# Computed elastic constant C13, mean nearest-neighbour distance and bulk modulus across crystals of three elements

The table below lists the elastic constant C13, mean nearest-neighbour distance and bulk modulus of 21 crystals of three elements, all calculated with PET-OMAD-S in UPET.

```
crystal    structure  C13 (GPa)  mean nearest-neighbour distance (Å)  bulk modulus (GPa)
Ta2PtRu       I4/mmm     201.56                               2.7862                 254
Zr2VN3         P-3m1     194.92                               2.1768                 247
TaVN            P3m1     183.26                               2.0536                 247
ZrWC            P3m1     138.49                               2.1804                 212
Al3Cu2Ir      P4/mmm     132.79                               2.5668                 151
VSi3C4          P3m1      98.29                               1.8942                 211
HfTi2N3       I4/mmm      96.69                               2.0897                 249
ScInN2         P-3m1      96.51                               2.2713                 187
Zr3CN            R3c      69.82                               2.2648                 151
InAuP2           R3m      65.61                               2.4267                  81
PdPtTe2          R3m      56.08                               2.6220                  73
Ga3AsP2        I-4m2      54.22                               2.3759                  73
Lu2Sc2Si3      P-6m2      51.24                               2.6138                  67
Al5In2P7         R3m      43.53                               2.3865                  77
GaInSe3     P6_3/mmc      38.51                               2.5865                  61
Cd5Te4Se      I4/mmm      28.47                               2.8999                  55
Ga5Sb4P          R3m      28.08                               2.5518                  52
Ga2InBi3        P3m1      23.70                               2.7682                  38
Y3Mg2Sn        P-3m1      17.37                               3.1541                  49
CaAl2Te4       P-42m      16.68                               2.6943                  25
KBrO3            R3m       9.51                               1.9172                  18
```

By and large, the higher the elastic constant C13, the higher the bulk modulus. ZrWC and HfTi2N3 go against this tendency. ZrWC has the higher elastic constant C13 (138.49 GPa against 96.69 GPa), yet its bulk modulus is lower than that of HfTi2N3: 212 GPa compared with 249 GPa. Looking at bulk modulus alone, Ta2PtRu leads with 254 GPa, and KBrO3 trails with 18 GPa.